This table covers 16 point defects in crystals that contain boron. The columns give maximum gap near the Fermi level and change in volume per atom, calculated with PBEsol using GPAW.

| crystal | crystal structure | defect | max. gap near the Fermi level (eV) | change in volume (%) |
|---|---|---|---|---|
| AlBN2 | P-4m2 | Si-doped, −1% biaxial strain in the (001) plane, cell of 32 atoms | 2.96 | -0.77 |
| AlBO3 | R-3c | Ni-doped, cell of 40 atoms | 3.85 | 0.29 |
| SrB4S7 | Pmn2_1 | K-doped, cell of 48 atoms | 2.59 | 0.36 |
| BP | Imm2 | As-doped, −1.2% biaxial strain in the (110) plane, cell of 32 atoms | 0.87 | 0.45 |
| B6As | R-3m | Se-doped, cell of 28 atoms | 1.92 | 0.55 |
| BAs | zinc blende | Sn-doped, cell of 54 atoms | 0.88 | 1.04 |
| CuBS2 | I-42d | 12.5% Si, +0.5% biaxial strain in the (001) plane | 1.60 | 1.98 |
| B3SbAs2 | P3m1 | Te-doped, cell of 24 atoms | 0.62 | 2.23 |
| Al2BP3 | P3m1 | Pb-doped, cell of 24 atoms | 0.28 | 2.38 |
| Al2B3P5 | Cm | Si-doped, cell of 30 atoms | 0.43 | 2.62 |
| GeB12C2 | Cm | Si-doped, cell of 30 atoms | 1.19 | 3.00 |
| CsBC7 | Amm2 | 3.57% P | 0.39 | 3.42 |
| LuBO3 | R-3c | 25% Zn | 3.71 | 3.80 |
| HfCdB2O6 | R-3 | Bi-doped, cell of 40 atoms | 3.64 | 3.98 |
| BPO4 | I-4 | Sn-doped, cell of 30 atoms | 4.46 | 5.51 |
| B4C | R-3m | 8.33% Si | 1.37 | 7.74 |

Of all entries, B4C with 8.33% Si has the largest change in volume per atom (7.74 %). Si-doped AlBN2 has the smallest (-0.77 %). The change in volume per atom and the maximum gap near the Fermi level show no clear relation in this table. The mean change in volume per atom is 4.72 % among the 3 crystals that contain carbon. It is 1.88 % among the others.